This table covers 10 films with (100) faces that contain nickel. Its columns show the work function, maximum atomic spin moment and density of states near the Fermi level. Each value is the result of a calculation with PBE, done in SIESTA. The atom positions and cell shapes come from an earlier relaxation with PBEsol.

```
crystal	crystal structure	film	work function (eV)	max. spin moment of an atom (μB)	DOS within 0.2 eV of the Fermi level (states/eV per atom)
TlFeNiS2(100)	I-4m2	3.7 Å	4.6	2.31	0.79
Fe3Co2Ni(100)	Cmmm	7.6 Å	4.4	3.01	0.90
Fe4Ni(100)	C2/m	5.7 Å	3.7	2.97	1.02
Fe5Ni2(100)	C2/m	8.2 Å	4.3	2.71	1.02
FeNi3(100)	Pmmn	8.0 Å	4.7	2.99	1.02
MnFeNi2(100)	I-4m2	7.0 Å	4.3	3.93	1.10
CoNiCu(100)	I4mm	3.7 Å	4.2	1.90	1.24
Co2NiCu(100)	I4/mmm	5.1 Å	4.5	1.91	1.44
Ni3PdPt2(100)	–	8 Å, Pt at the surface	5.2	0.80	1.46
Ni6Pt(100)	C2/m	10.0 Å	4.2	0.76	1.63
```

At the top for maximum atomic spin moment stands MnFeNi2(100), with 3.93 μB. At the bottom stands Ni6Pt(100), with 0.76 μB. Crystals with a higher density of states near the Fermi level mostly have a smaller maximum atomic spin moment. The rule is not strict, though.

The tendency does not hold for MnFeNi2(100) and TlFeNiS2(100). With 1.10 states/eV per atom against 0.79 states/eV per atom, MnFeNi2(100) has the higher density of states near the Fermi level, but with 3.93 μB against 2.31 μB, its maximum atomic spin moment is larger. 6 crystals in the table contain iron. Their mean maximum atomic spin moment is 2.99 μB. For the rest, it is 1.34 μB.